Below are 13 zinc-doped crystals with their change in volume per atom and distance to the site's neighbours, calculated with PBEsol using the unnamed plane-wave code.

| crystal | crystal structure | defect | change in volume (%) | mean distance to neighbours (Å) |
|---|---|---|---|---|
| CdCN2 | R-3m | Zn-doped, cell of 32 atoms | −2.6 | 2.2075 |
| Li7Mg | P-6m2 | Zn-doped, cell of 48 atoms | −2.1 | 2.9151 |
| CdP2 | Pna2_1 | Zn-doped, cell of 24 atoms | −2.0 | 2.4186 |
| MgAg2SnTe4 | I-42m | Zn-doped, cell of 40 atoms | −0.9 | 2.6707 |
| Ge | P6_3/mmc | Zn-doped, cell of 32 atoms | −0.7 | 2.4129 |
| GaIn | CsCl type | Zn-doped, cell of 32 atoms | −0.4 | 2.9901 |
| GaCuSe2 | P-4m2 | Zn-doped, cell of 32 atoms | −0.4 | 2.4405 |
| Si | Ia-3 | Zn-doped, cell of 64 atoms | −0.1 | 2.4530 |
| CuPd7 | Fm-3m | Zn-doped, cell of 32 atoms | 0.3 | 2.7268 |
| CuAgHgSnS4 | I-4 | Zn-doped, cell of 64 atoms | 0.7 | 2.3325 |
| GaCuHg2Te4 | I-4 | Zn-doped, cell of 40 atoms | 1.2 | 2.6371 |
| GaCuTe2 | I-42d | Zn-doped, cell of 40 atoms | 1.6 | 2.6330 |
| LiAlO2 | P4_12_12 | Zn-doped, cell of 32 atoms | 2.9 | 2.0751 |

By distance to the site's neighbours, Zn-doped GaIn comes out on top with 2.9901 Å and Zn-doped LiAlO2 at the bottom with 2.0751 Å. In this set, the distance to the site's neighbours and the change in volume per atom seem to vary independently of each other.